# Calculated net spin moments per atom for crystals that contain tellurium

The net spin moments per atom of 6 crystals that contain tellurium were computed in VASP at the rVV10 level and are listed here. The crystal structures were relaxed beforehand with PBE+D3(BJ). No calculation enters the mean atomic mass, which the formula alone fixes.

```
crystal            net moment per atom (μB)  mean atomic mass (u)
VMoTe2S2 (P3m1)                        0.13                  77.7
ScVTe2Se2 (P-6m2)                      0.19                  84.8
VWTe2S2 (P3m1)                         0.12                  92.4
LaVTe2Se2 (P-6m2)                      0.33                 100.5
VSnTe4 (P3m1)                          0.26                 113.3
ReTeSe (P-6m2)                         0.10                 130.9
```

At 0.33 μB, the net spin moment per atom of LaVTe2Se2 is the largest in the set, and at 0.10 μB, that of ReTeSe is the smallest. Sorting by the net spin moment per atom leaves the mean atomic mass without a clear pattern.